Formation energy, mean nearest-neighbour distance and density for a set of crystals of three elements

This table holds 12 crystals of three elements. Each row gives the formation energy, mean nearest-neighbour distance and density, calculated with r2SCAN in VASP.

| crystal | structure | formation energy (eV/atom) | mean nearest-neighbour distance (Å) | density (g/cm³) |
|---|---|---|---|---|
| WSO6 | P4mm | -1.40 | 1.598 | 5.4 |
| ZrNb3B8 | P6/mmm | -0.83 | 2.013 | 6.7 |
| YTaO4 | P-4m2 | -3.36 | 2.098 | 8.1 |
| LiHgO | P4/mmm | -0.96 | 2.158 | 9.3 |
| Ta3Nb3C4 | P3m1 | -0.47 | 2.178 | 10.8 |
| Sc5InN6 | C2/m | -1.82 | 2.235 | 5.0 |
| Ti3NiSi4 | Pm | -0.54 | 2.419 | 4.6 |
| Au2PdSn | Heusler | -0.11 | 2.859 | 14.3 |
| Mn4In5Ni | P4/mmm | -0.03 | 2.866 | 7.9 |
| K4ZnAs2 | C222_1 | -0.58 | 2.924 | 2.6 |
| Pb4Se3S | P4/mmm | -0.67 | 3.039 | 7.9 |
| LuYMg6 | P4/mmm | -0.05 | 3.254 | 3.4 |

Mn4In5Ni has the highest formation energy in the table, at -0.03 eV/atom. YTaO4 has the lowest, at -3.36 eV/atom. Crystals with a larger mean nearest-neighbour distance mostly have a higher formation energy as well. An exception is Sc5InN6 against ZrNb3B8. Its mean nearest-neighbour distance is larger (2.235 Å against 2.013 Å), yet its formation energy is lower (-1.82 eV/atom against -0.83 eV/atom). Pb4Se3S and Ta3Nb3C4 also break the trend. Pb4Se3S has the larger mean nearest-neighbour distance, 3.039 Å against 2.178 Å. Yet its formation energy is lower than that of Ta3Nb3C4, -0.67 eV/atom against -0.47 eV/atom. The 3 crystals that contain oxygen have a mean formation energy of -1.91 eV/atom. The others have a mean of -0.57 eV/atom.